**Calculated lattice parameter a, lattice parameter b and bulk modulus for crystals of space group P2 that contain oxygen**

The table below lists 8 crystals of space group P2 that contain oxygen. For each crystal it gives the lattice parameter a, lattice parameter b and bulk modulus. All values were calculated with SevenNet-0+D3(BJ) in SevenNet 0.13.0.

```
crystal      a (Å)  b (Å)  bulk modulus (GPa)
YScTa2O8     4.972  5.719              133.23
Y2TaNbO8     5.134  5.464              143.02
TiSi3Sn2O12  5.749  5.082               22.91
YScTaNbO8    4.993  5.696              122.12
Si3SnO8      4.277  5.228              233.49
TiSiO4       5.815  5.275               15.82
TaNbGa2O8    4.622  5.611              189.65
SiSn3O8      4.607  5.617              202.50
```

The bulk modulus is highest for Si3SnO8. Its value is 233.49 GPa. The bulk modulus is lowest for TiSiO4. Its value is 15.82 GPa. Now compare the lattice parameter a with the bulk modulus. Crystals with a larger lattice parameter a mostly have a lower bulk modulus. This is a tendency, not a strict rule. The trend has exceptions, and Y2TaNbO8 and YScTa2O8 are one example. Y2TaNbO8 has a larger lattice parameter a than YScTa2O8 (5.134 Å versus 4.972 Å). Still, the bulk modulus of Y2TaNbO8 is higher (143.02 GPa versus 133.23 GPa).